Computed values for crystals of space group R32: Young's modulus, mean nearest-neighbour distance and density

The table lists the Young's modulus, mean nearest-neighbour distance and density of 8 crystals of space group R32. The values were calculated with PET-MAD-S 1.6 in UPET 0.3.1.

| crystal | Young's modulus (GPa) | mean nearest-neighbour distance (Å) | density (g/cm³) |
|---|---|---|---|
| VMo2N3 | 374.13 | 2.1322 | 8.217 |
| W3P2N | 325.52 | 2.3341 | 13.332 |
| TaMo2N3 | 303.07 | 2.1956 | 11.104 |
| Zr3TeS2 | 190.45 | 2.7048 | 6.384 |
| Zr3Te2S | 163.11 | 2.8134 | 6.984 |
| AlInS3 | 105.19 | 2.4569 | 4.015 |
| Ba2SrPt3Sb3 | 59.52 | 2.9299 | 8.359 |
| Si5Sn | 42.29 | 2.6027 | 4.068 |

The Young's modulus ranges from 42.29 GPa for Si5Sn to 374.13 GPa for VMo2N3. Most crystals with a higher Young's modulus show a smaller mean nearest-neighbour distance. Zr3TeS2 and AlInS3 are an exception. Zr3TeS2 has the higher Young's modulus (190.45 GPa against 105.19 GPa). Yet its mean nearest-neighbour distance is larger, at 2.7048 Å against 2.4569 Å. The Young's modulus of Zr3Te2S, 163.11 GPa, is higher than the 42.29 GPa of Si5Sn. Even so, the mean nearest-neighbour distance of Zr3Te2S is larger, at 2.8134 Å compared with 2.6027 Å for Si5Sn. This is also an exception. The 3 crystals that contain nitrogen have a mean Young's modulus of 334.24 GPa. The others have a mean of 112.11 GPa.